**Change in volume per atom and distance to the site's neighbours of point defects in crystals that contain germanium**

The table that follows gathers 10 point defects in crystals that contain germanium together with their change in volume per atom and distance to the site's neighbours. The values are not measured but calculated, with PET-OMAD-S as implemented in UPET.

```
crystal    crystal structure                      defect  change in volume (%)  mean distance to neighbours (Å)
Si5GeC4                   Cm                     12.5% N                  -0.4                           1.9304
Si4Ge4PbC               Imm2                       5% Sb                   2.6                           2.5761
GeSn3                   P2/m                    8.33% Ga                  -3.0                           2.5887
SiGe9                    R3m  Sb-doped, cell of 30 atoms                   2.0                           2.6383
SiGe7                   P3m1  Al-doped, cell of 32 atoms                   0.7                           2.4461
Ge11Pb                  P3m1  Sb-doped, cell of 48 atoms                  -0.1                           2.6490
V3GeN                   Cmcm   O-doped, cell of 30 atoms                   0.2                           1.9953
WSiGe                   Pmmn  As-doped, cell of 24 atoms                   0.1                           2.6904
Zr5Ge3              P6_3/mcm  Hf-doped, cell of 32 atoms                  -0.2                           3.2245
SiGe5N8                   Pm                      20% Al                   0.9                           1.8598
```

For these crystals, distance to the site's neighbours and change in volume per atom seem to vary independently of one another.